The following table gives the change in volume per atom, distance to the site's neighbours and substitution energy of 15 point defects in crystals that contain indium, as calculated with PET-OMat-S in UPET.

| crystal | crystal structure | defect | change in volume (%) | mean distance to neighbours (Å) | substitution energy (eV) |
|---|---|---|---|---|---|
| ScInN2 | P-3m1 | Ge-doped, cell of 36 atoms | -1.20 | 2.127 | 0.3 |
| Ga2InN3 | Cm | Pb-doped, cell of 24 atoms | 1.88 | 2.232 | 2.1 |
| Al3Ga2InAs6 | Pm | Si-doped, cell of 24 atoms | -0.19 | 2.459 | 1.1 |
| In2AsP | P3m1 | Zn-doped, cell of 36 atoms | -1.43 | 2.477 | 0.3 |
| Ga5InP6 | P3m1 | Cd-doped, cell of 36 atoms | 1.31 | 2.542 | 1.1 |
| Ga5In2P7 | Imm2 | Cd-doped, cell of 28 atoms | -0.13 | 2.545 | 0.7 |
| GaInTe2 | I4/mcm | Si-doped, cell of 32 atoms | 0.38 | 2.579 | 0.9 |
| AgInTe2 | I-42d | Zn-doped, cell of 32 atoms | -1.72 | 2.685 | 0.2 |
| Al5InSb6 | Pm | Se-doped, cell of 24 atoms | -1.15 | 2.685 | -0.3 |
| In4AsP3 | R3m | Pb-doped, cell of 32 atoms | 1.19 | 2.696 | 1.2 |
| InAg2BSe4 | I-4 | Tl-doped, cell of 32 atoms | 0.60 | 2.731 | 0.9 |
| LuInAu2 | Heusler | Al-doped, cell of 32 atoms | -0.76 | 2.807 | -0.3 |
| InSb | zinc blende | Cd-doped, cell of 32 atoms | -0.38 | 2.838 | 0.3 |
| GaInSb2 | R3m | Mg-doped, cell of 28 atoms | 0.58 | 2.841 | -0.1 |
| In3SbP2 | P3m1 | Bi-doped, cell of 24 atoms | 0.81 | 2.874 | 0.4 |

A tendency was apparent for the substitution energy to be higher in crystals whose change in volume per atom was larger. This did not hold for Bi-doped In3SbP2 and Si-doped Al3Ga2InAs6. The change in volume per atom of Bi-doped In3SbP2, 0.81 %, exceeded that of Si-doped Al3Ga2InAs6, -0.19 %, but the substitution energy of Bi-doped In3SbP2 was lower, at 0.4 eV against 1.1 eV. The 6 crystals that contain gallium had a mean change in volume per atom of 0.64 %, against -0.45 % for the others. Among these crystals, Zn-doped AgInTe2 had the smallest change in volume per atom (-1.72 %) and Pb-doped Ga2InN3 the largest (1.88 %). Only neutral defects were considered, and the pure elements served as the reservoir for exchanged atoms.